Calculated effective electron mass and mean nearest-neighbour distance for crystals that contain cadmium

For 9 crystals that contain cadmium I have put together the effective electron mass and mean nearest-neighbour distance below. None of these numbers are measured. They come from AM05 calculations run in VASP 6.6.1.

```
crystal,structure,electron mass (mₑ),mean nearest-neighbour distance (Å)
CdTe,zinc blende,0.06,2.82
CdSb2,Pna2_1,0.11,2.80
CdSe,zinc blende,0.06,2.65
CsYCdN2,P-4m2,0.24,2.50
Zn3CdTe2S2,Cmm2,0.11,2.46
Mg3CdO4,Pm-3m,0.26,2.20
MgZn3Cd2O6,P31m,0.15,2.00
Mg2Zn3CdO6,P31m,0.22,1.99
Ga2CdO4,I-4,0.27,1.90
```

Of the crystals in the table, CdTe has the largest mean nearest-neighbour distance (2.82 Å) and Ga2CdO4 the smallest mean nearest-neighbour distance (1.90 Å). There is a tendency for a larger mean nearest-neighbour distance to go with a smaller effective electron mass. It is a tendency, not a strict rule. Compare CsYCdN2 with MgZn3Cd2O6: the mean nearest-neighbour distance is 2.50 Å for CsYCdN2 and 2.00 Å for MgZn3Cd2O6, so CsYCdN2 has the larger mean nearest-neighbour distance. Even so, its effective electron mass of 0.24 mₑ is larger than the 0.15 mₑ of MgZn3Cd2O6. Mg3CdO4 and Mg2Zn3CdO6 go against the trend as well. The mean nearest-neighbour distance of Mg3CdO4 is larger (2.20 Å compared with 1.99 Å), but its effective electron mass (0.26 mₑ) is larger than that of Mg2Zn3CdO6 (0.22 mₑ).

Calculations of this sort don't establish that each crystal can be made, and some of them exist only on paper.